This brief covers 8 point defects in crystals that contain tellurium. Their density of states near the Fermi level, change in volume per atom and distance to the site's neighbours, as listed in the table, were calculated with PBEsol in the unnamed plane-wave code.

```
crystal     crystal structure                      defect  DOS within 0.4 eV of the Fermi level (states/eV per atom)  change in volume (%)  mean distance to neighbours (Å)
GaInTe2                    Pm                    16.7% Cd                                                      0.394                 −0.68                           2.9873
Zr5Te4                   I4/m                      10% Ta                                                      0.542                 −1.48                           3.0719
MnTe2                    Pa-3  Bi-doped, cell of 24 atoms                                                      0.811                 12.21                           2.8395
CsTe2O6                  R-3m  As-doped, cell of 36 atoms                                                      0.079                 −3.62                           1.8851
GaCuTe2                   R3m                     7.14% P                                                      0.186                 −2.90                           2.3515
Mg4CdTe4Se               R-3m  Sb-doped, cell of 30 atoms                                                      0.191                 −0.13                           2.9532
AlAgTe2                    Pm                      25% Cd                                                      0.468                  1.23                           2.8837
GeSn2Te4                  P-1  Sb-doped, cell of 35 atoms                                                      0.376                  0.36                           3.0469
```

The highest density of states near the Fermi level in the table belongs to Bi-doped MnTe2 (0.811 states/eV per atom). The lowest belongs to As-doped CsTe2O6 (0.079 states/eV per atom). In general, the density of states near the Fermi level is higher where the change in volume per atom is larger, although the trend is not strict. Sb-doped GeSn2Te4 and Zr5Te4 with 10% Ta run against this tendency. The change in volume per atom of Sb-doped GeSn2Te4 is larger (0.36 % against −1.48 %), yet its density of states near the Fermi level is lower (0.376 states/eV per atom against 0.542 states/eV per atom).